Here we collect the minimum direct gap, mean nearest-neighbour distance and density of 10 crystals that contain niobium. The values come from calculations with optB88-vdW, run in SIESTA. The formula alone gives the mean atomic mass. No calculation is needed for it.

| crystal | minimum direct gap (eV) | mean nearest-neighbour distance (Å) | density (g/cm³) | mean atomic mass (u) |
|---|---|---|---|---|
| NaNbO3 (R-3) | 3.9 | 2.00 | 4.18 | 33 |
| NbInO4 (P-4m2) | 2.1 | 2.05 | 6.46 | 45 |
| KNbO3 (R-3) | 3.9 | 2.07 | 3.93 | 36 |
| K2TaNbO6 (P4/mmm) | 1.8 | 2.17 | 5.75 | 45 |
| KNbO3 (cubic perovskite) | 2.1 | 2.18 | 4.59 | 36 |
| Sr2NbInO6 (Fm-3m) | 3.6 | 2.19 | 5.67 | 48 |
| Sr2LaNbO6 (Fm-3m) | 3.0 | 2.24 | 5.17 | 50 |
| NbCl4 (C2/m) | 1.0 | 2.40 | 3.17 | 47 |
| NaNbSe2 (P6_3/mmc) | 1.2 | 2.73 | 5.44 | 68 |
| NbRuBi (half-Heusler) | 1.4 | 2.74 | 10.53 | 134 |

The mean nearest-neighbour distance and the minimum direct gap tend to move in opposite directions. A larger mean nearest-neighbour distance usually goes with a smaller minimum direct gap. Sr2LaNbO6 and K2TaNbO6 go against this trend. Sr2LaNbO6 has the larger mean nearest-neighbour distance of the two, 2.24 Å against 2.17 Å. Yet its minimum direct gap is larger: 3.0 eV against 1.8 eV.